Crystals that contain oxygen: band gaps

For this table I ran GPAW with WC on 15 crystals that contain oxygen and took their band gaps from the output. All structures had been relaxed with r2SCAN first, and I used them as they were. Unlike the other columns, the mean atomic mass needs no calculation. The formula determines it. The band gaps here are from WC, which usually gives smaller values than measurements. Keep in mind that a calculation like this does not show whether each crystal can be made, and a few exist only on paper.

| crystal | structure | band gap (eV) | mean atomic mass (u) |
|---|---|---|---|
| La2AlFeO6 | P4/mmm | 0.0 | 45.66 |
| SrLuFe2O5 | P4/mmm | 0.0 | 50.47 |
| CoCuO2 | R-3m | 0.5 | 38.62 |
| K2NbVO6 | Fm-3m | 0.5 | 31.80 |
| V2MoO8 | Cmm2 | 0.7 | 29.62 |
| Ba4Ti5PbO15 | P4/mmm | 1.8 | 49.43 |
| SrCaTi2O6 | Amm2 | 2.1 | 31.94 |
| SnSiO4 | P-42_1m | 2.1 | 35.13 |
| Si2GeSnO8 | Imm2 | 2.7 | 31.29 |
| LuNbSiGeO8 | I-4m2 | 2.9 | 41.38 |
| Ca2TiSnO6 | P4/mmm | 3.0 | 34.27 |
| KSbO3 | R-3 | 3.0 | 41.77 |
| Sr2NbBiO6 | Amm2 | 3.3 | 57.31 |
| Y3TaO7 | Cmcm | 3.5 | 50.88 |
| SrAl2Ge2O8 | P-3 | 3.9 | 31.91 |

I can't find any clear relation between mean atomic mass and band gap in this table. The band gap of K2NbVO6 is 0.5 eV and that of SrAl2Ge2O8 is 3.9 eV, even though their mean atomic masses are nearly equal (31.80 u and 31.91 u). Among the 3 crystals that contain germanium, the mean band gap is 3.2 eV, compared with 1.7 eV for the remaining ones.